# How films with (100) faces that contain selenium compare: band gap, surface energy, density of states near the Fermi level and mean nearest-neighbour distance

VASP 6.6.1 was used to compute the band gap, surface energy, density of states near the Fermi level and mean nearest-neighbour distance of 7 films with (100) faces that contain selenium with PBEsol. The table collects the results.

```
crystal        crystal structure    film  band gap (eV)  surface energy (J/m²)  DOS within 0.2 eV of the Fermi level (states/eV per atom)  mean nearest-neighbour distance (Å)
Ni6SiSe2(100)               I4mm   3.5 Å            0.0                   1.48                                                      1.088                               2.2720
PdSe2(100)                  Pa-3  12.4 Å            0.0                   0.36                                                      0.463                               2.4610
Cu3Se2(100)              P-42_1m   6.2 Å            0.0                   1.15                                                      0.713                               2.3223
MgCuSe2(100)              Pmn2_1   4.0 Å            0.0                   0.37                                                      0.640                               2.3423
Pd2TeSe3(100)               P2_1  19.0 Å            0.0                   0.37                                                      0.513                               2.5362
TlAuSe2(100)               I-4m2   9.2 Å            0.0                   0.08                                                      0.347                               2.6329
CuSe2(100)                  Pnnm  12.4 Å            0.0                   0.53                                                      0.480                               2.3848
```

The surface energy ranges from 0.08 J/m² for TlAuSe2(100) up to 1.48 J/m² for Ni6SiSe2(100). As a rule, the density of states near the Fermi level goes up with the surface energy. It is a tendency, not a law. CuSe2(100) and MgCuSe2(100) go against the trend. The surface energy is 0.53 J/m² for CuSe2(100) and 0.37 J/m² for MgCuSe2(100). But the density of states near the Fermi level is 0.480 states/eV per atom for CuSe2(100) and 0.640 states/eV per atom for MgCuSe2(100), so it is lower for CuSe2(100).